For 19 films that contain tungsten, we calculated the density of states near the Fermi level and surface energy with PBEsol, using Quantum ESPRESSO 7.5. The results are collected in the table below.

```
crystal,crystal structure,film,DOS within 0.2 eV of the Fermi level (states/eV per atom),surface energy (J/m²)
TiV2W(110),Heusler,4.3 Å,1.663,2.600
Ru3W(0001),P6_3/mmc,4.3 Å,1.120,2.785
WMo(001),Pmmm,4.4 Å,1.007,3.213
TaWN2(11-20),P-6m2,4.3 Å,0.951,2.828
V2W3(110),C2/m,8.2 Å,0.932,3.554
Nb2WMo3(010),Cmm2,9.0 Å,0.796,2.937
NbWMo(11-20),P3m1,11.2 Å,0.706,3.093
RhWS2O2(010),Cmmm,16.0 Å,0.668,0.795
WMoB2(100),I-4m2,4.7 Å,0.641,3.995
TiWSi4(010),Amm2,8.4 Å,0.606,2.026
W4Mo(0001),R-3m,13.6 Å,0.563,3.870
CoW2B2(100),Immm,6.3 Å,0.550,4.218
WP(100),I4_1md,8.0 Å,0.506,2.591
IrWO4(100),Cmmm,13.1 Å,0.489,1.788
WSiGe(100),I4mm,4.9 Å,0.479,2.418
W2MoSi6(110),I4/mmm,9.1 Å,0.456,2.500
WMo2Si6(001),Immm,14.4 Å,0.428,2.944
WMoSi4(010),Cmmm,11.7 Å,0.402,2.726
Ti3WC4(11-20),R-3m,7.6 Å,0.366,3.642
```

Of all the entries, CoW2B2(100) reaches the highest surface energy (4.218 J/m²), while RhWS2O2(010) has the lowest surface energy (0.795 J/m²). Comparing the surface energy with the density of states near the Fermi level, no clear trend emerges across these crystals. TiV2W(110) (2.600 J/m²) and WP(100) (2.591 J/m²) match closely in surface energy. Their density of states near the Fermi level, however, is 1.663 states/eV per atom and 0.506 states/eV per atom, respectively.